This page collects calculated maximum zone-centre phonon frequency without LO shift, minimum optical phonon frequency and mean nearest-neighbour distance for 9 crystals that contain tin. The calculations used PBE+D3(BJ) as implemented in GPAW.

| crystal | structure | max. phonon at Γ, no LO shift (cm⁻¹) | min. optical phonon at Γ (cm⁻¹) | mean nearest-neighbour distance (Å) |
|---|---|---|---|---|
| HfSnSe3S | P3m1 | 319.6 | 24.92 | 2.65 |
| TaSnSe4 | P-3m1 | 270.7 | 26.61 | 2.68 |
| SnPbO2 | P4/nmm | 484.5 | 38.91 | 2.29 |
| ZnSn3O4 | Pmm2 | 533.1 | 62.89 | 2.12 |
| SnSeS | P2/m | 304.3 | 64.11 | 2.63 |
| Sn2CO2 | I-4m2 | 637.8 | 91.40 | 2.04 |
| SnO | P4/nmm | 454.2 | 110.93 | 2.24 |
| CuSn2 | fluorite | 135.8 | 118.29 | 2.77 |
| ZnSnO2 | I4mm | 518.6 | 147.44 | 2.10 |

Of all entries, CuSn2 reaches the largest mean nearest-neighbour distance with 2.77 Å, while Sn2CO2 stays at 2.04 Å, the smallest value listed. Crystals with a higher maximum zone-centre phonon frequency without LO shift mostly have a smaller mean nearest-neighbour distance. HfSnSe3S and SnSeS break the pattern. HfSnSe3S has the higher maximum zone-centre phonon frequency without LO shift, 319.6 cm⁻¹ to 304.3 cm⁻¹, but its mean nearest-neighbour distance is larger, 2.65 Å to 2.63 Å.